For 10 crystals with the half-Heusler structure, LDA calculations in SIESTA yield the band gap, lattice parameter a and minimum optical phonon frequency shown in the table.

| crystal | band gap (eV) | a (Å) | min. optical phonon at Γ (cm⁻¹) |
|---|---|---|---|
| InIrBi | 0.000 | 6.472 | 125 |
| InTlPt | 0.000 | 6.429 | 118 |
| AlCuPt | 0.000 | 5.651 | 181 |
| LiGaAu | 0.000 | 5.957 | 159 |
| CdCuSb | 0.000 | 6.190 | 130 |
| CdAgSb | 0.000 | 6.468 | 111 |
| CdAuSb | 0.000 | 6.486 | 118 |
| ZrCoBi | 1.042 | 6.103 | 186 |
| ZrCoSb | 1.107 | 5.988 | 217 |
| HfIrSb | 1.123 | 6.233 | 168 |

A larger lattice parameter a usually goes with a lower minimum optical phonon frequency in this set. One exception is ZrCoBi compared with LiGaAu. Its lattice parameter a is larger (6.103 Å against 5.957 Å), while its minimum optical phonon frequency is higher (186 cm⁻¹ against 159 cm⁻¹). Along CdCuSb 130 cm⁻¹, CdAgSb 111 cm⁻¹, CdAuSb 118 cm⁻¹, where only one element moves down its group, the minimum optical phonon frequency neither rises nor falls all the way. The band gaps here come from LDA, which usually gives values smaller than measured ones.